### How crystals that contain zinc compare in basal-plane lattice thermal conductivity at 300 K and band gap

Unnamed-code calculations at the r2SCAN level supplied the basal-plane lattice thermal conductivity at 300 K and band gap of the 12 crystals that contain zinc collected here.

```json
[
  {"crystal": "ZnCu2GeTe4", "structure": "I-42m", "basal-plane lattice thermal conductivity at 300 K (W/(m K))": 10.73, "band gap (eV)": 0.00},
  {"crystal": "Zn6Te3Se2S", "structure": "P3m1", "basal-plane lattice thermal conductivity at 300 K (W/(m K))": 8.28, "band gap (eV)": 0.95},
  {"crystal": "ZnCu2PbS4", "structure": "I-4", "basal-plane lattice thermal conductivity at 300 K (W/(m K))": 6.52, "band gap (eV)": 0.00},
  {"crystal": "Zn3HgSeS3", "structure": "P3m1", "basal-plane lattice thermal conductivity at 300 K (W/(m K))": 3.85, "band gap (eV)": 1.26},
  {"crystal": "ZnAu2GeTe4", "structure": "I-4", "basal-plane lattice thermal conductivity at 300 K (W/(m K))": 0.34, "band gap (eV)": 0.00},
  {"crystal": "Cu2ZnSnS4", "structure": "P-42m", "basal-plane lattice thermal conductivity at 300 K (W/(m K))": 10.29, "band gap (eV)": 0.19},
  {"crystal": "Zn2AlAgSe4", "structure": "I-42m", "basal-plane lattice thermal conductivity at 300 K (W/(m K))": 3.49, "band gap (eV)": 1.66},
  {"crystal": "Zn4S3O", "structure": "P6_3mc", "basal-plane lattice thermal conductivity at 300 K (W/(m K))": 19.45, "band gap (eV)": 1.95},
  {"crystal": "ZnCd5S6", "structure": "P3m1", "basal-plane lattice thermal conductivity at 300 K (W/(m K))": 7.93, "band gap (eV)": 1.60},
  {"crystal": "Zn3HgSe2S2", "structure": "P3m1", "basal-plane lattice thermal conductivity at 300 K (W/(m K))": 3.18, "band gap (eV)": 1.18},
  {"crystal": "Zn2SiGeP4", "structure": "I-4", "basal-plane lattice thermal conductivity at 300 K (W/(m K))": 29.76, "band gap (eV)": 1.39},
  {"crystal": "ZnCu2GeS4", "structure": "I-4", "basal-plane lattice thermal conductivity at 300 K (W/(m K))": 8.36, "band gap (eV)": 1.02}
]
```

As far as this table goes, basal-plane lattice thermal conductivity at 300 K and band gap appear unrelated. Of all the crystals listed, Zn2SiGeP4 has the highest basal-plane lattice thermal conductivity at 300 K (29.76 W/(m K)) and ZnAu2GeTe4 the lowest basal-plane lattice thermal conductivity at 300 K (0.34 W/(m K)).

Some of the crystals in this list exist only on paper, and calculations of this kind do not reveal which of them can be made.